Calculated distance to the site's neighbours and change in volume per atom for sulfur-doped crystals

Here we report the distance to the site's neighbours and change in volume per atom for 8 sulfur-doped crystals, all calculated with PET-MAD-S 1.6 using UPET 0.3.1.

```
crystal     crystal structure                     defect  mean distance to neighbours (Å)  change in volume (%)
BaCu2Se2               I4/mmm  S-doped, cell of 25 atoms                           2.3660                -1.089
ZrSiSe                 P4/nmm  S-doped, cell of 24 atoms                           2.6763                -0.997
AlBP2                      Pm  S-doped, cell of 24 atoms                           2.3629                 1.200
Li3Zr2Ir3B                R3m  S-doped, cell of 36 atoms                           2.2857                 1.203
PdTe                NiAs type  S-doped, cell of 32 atoms                           2.7037                -1.359
Hf2Ta3C5                 R-3m  S-doped, cell of 30 atoms                           2.4907                 2.403
B3P2N                  Cmc2_1  S-doped, cell of 48 atoms                           1.8981                 2.785
HfRuP                   P-62m  S-doped, cell of 27 atoms                           2.6292                -0.042
```

In most cases, a crystal whose change in volume per atom is larger has a smaller distance to the site's neighbours. The tendency does not hold for S-doped Hf2Ta3C5 and S-doped AlBP2. Although S-doped Hf2Ta3C5 has a larger change in volume per atom (2.403 %, against 1.200 % for S-doped AlBP2), its distance to the site's neighbours of 2.4907 Å is larger than the 2.3629 Å of S-doped AlBP2. S-doped HfRuP and S-doped BaCu2Se2 give another counterexample. Compared with S-doped BaCu2Se2, S-doped HfRuP shows a larger change in volume per atom (-0.042 % versus -1.089 %) together with a larger distance to the site's neighbours (2.6292 Å versus 2.3660 Å). Averaged over the 3 crystals that contain boron, the change in volume per atom comes to 1.729 %. The other crystals give a mean of -0.217 %.